**Computed outward shift of the neighbours and maximum shift of a host atom for indium vacancies in crystals that contain arsenic**

The table below gives outward shift of the neighbours and maximum shift of a host atom for 13 indium vacancies in crystals that contain arsenic. All values were obtained from SevenNet-l3i5 calculations carried out in SevenNet 0.13.0.

| crystal | crystal structure | defect | mean outward shift of neighbours (Å) | max. shift of a host atom (Å) |
|---|---|---|---|---|
| GaIn3As2P2 | P3m1 | In vacancy (next to 4 P), cell of 31 atoms | −0.224 | 0.227 |
| In3AsP2 | P3m1 | In vacancy (next to 1 As and 3 P), cell of 23 atoms | −0.222 | 0.283 |
| Al2In2AsP3 | R3m | In vacancy (next to 4 P), cell of 31 atoms | −0.257 | 0.294 |
| GaIn5SbAs5 | P3m1 | In vacancy (site 1 of 5), cell of 47 atoms | −0.300 | 0.329 |
| Ga2In2SbAs3 | R3m | In vacancy (site 2 of 2), cell of 31 atoms | −0.324 | 0.333 |
| GaIn4As3P2 | R3m | In vacancy (site 4 of 4), cell of 29 atoms | −0.220 | 0.346 |
| In8As7P | I-42m | In vacancy (next to 3 As and 1 P), cell of 31 atoms | −0.290 | 0.347 |
| AlGaIn4As6 | Cm | In vacancy (site 2 of 2), cell of 35 atoms | −0.323 | 0.375 |
| In3Sb2As | I-4m2 | In vacancy (next to 4 Sb), cell of 29 atoms | −0.369 | 0.377 |
| AlInAs2 | Cm | In vacancy (site 2 of 3), cell of 23 atoms | −0.363 | 0.387 |
| In4Sb3As | P-43m | In vacancy, cell of 31 atoms | −0.350 | 0.392 |
| In7SbAs6 | I-4m2 | In vacancy (site 4 of 4), cell of 27 atoms | −0.356 | 0.405 |
| GaInAs2 | R3m | In vacancy, cell of 27 atoms | −0.374 | 0.436 |

Crystals with a larger outward shift of the neighbours tend to have a smaller maximum shift of a host atom, although the trend is not strict. The In vacancy in GaIn4As3P2 runs against this trend. Its outward shift of the neighbours is larger than that of the In vacancy in Al2In2AsP3 (−0.220 Å against −0.257 Å), yet its maximum shift of a host atom is larger (0.346 Å against 0.294 Å). A mean maximum shift of a host atom of 0.299 Å is found for the 5 crystals that contain phosphorus, compared with 0.379 Å for the rest. The values of the maximum shift of a host atom span a range between the In vacancy in GaIn3As2P2, at 0.227 Å, and the In vacancy in GaInAs2, at 0.436 Å. For the In vacancy in GaIn3As2P2 and the In vacancy in GaIn4As3P2, the outward shift of the neighbours is nearly the same, −0.224 Å and −0.220 Å, whereas the maximum shift of a host atom differs clearly, 0.227 Å compared with 0.346 Å.